A survey of formation energy, density and mean nearest-neighbour distance in crystals of space group R3m

For 8 crystals of space group R3m, we collect here the formation energy, density and mean nearest-neighbour distance as calculated with LDA using CP2K 2026.2.

\begin{tabular}{lrrr}
\hline
crystal & formation energy (eV/atom) & density (g/cm³) & mean nearest-neighbour distance (Å) \\
\hline
ScInGeTe4 & -0.54 & 6.25 & 2.83 \\
Hg2BiBr & -0.14 & 8.13 & 2.83 \\
AlGa2BN4 & -0.99 & 5.04 & 1.76 \\
GaTlAsP & -0.06 & 6.47 & 2.42 \\
In5As4N & -0.06 & 5.90 & 2.47 \\
Ga2In2As3P & -0.25 & 5.35 & 2.47 \\
AlGaAsN & -0.39 & 4.79 & 2.04 \\
MoTeS & -0.60 & 6.93 & 2.50 \\
\hline
\end{tabular}

- The density spans from 4.79 g/cm³ for AlGaAsN up to 8.13 g/cm³ for Hg2BiBr.
- The mean nearest-neighbour distance and the density tend to rise together, with a larger mean nearest-neighbour distance generally accompanied by a higher density.
- Still, there are departures from the trend, such as ScInGeTe4 and MoTeS. Here ScInGeTe4 has the larger mean nearest-neighbour distance, at 2.83 Å against 2.50 Å, while its density is lower, at 6.25 g/cm³ against 6.93 g/cm³.
- The mean density is 5.41 g/cm³ among the 4 crystals that contain gallium and 6.80 g/cm³ among the rest.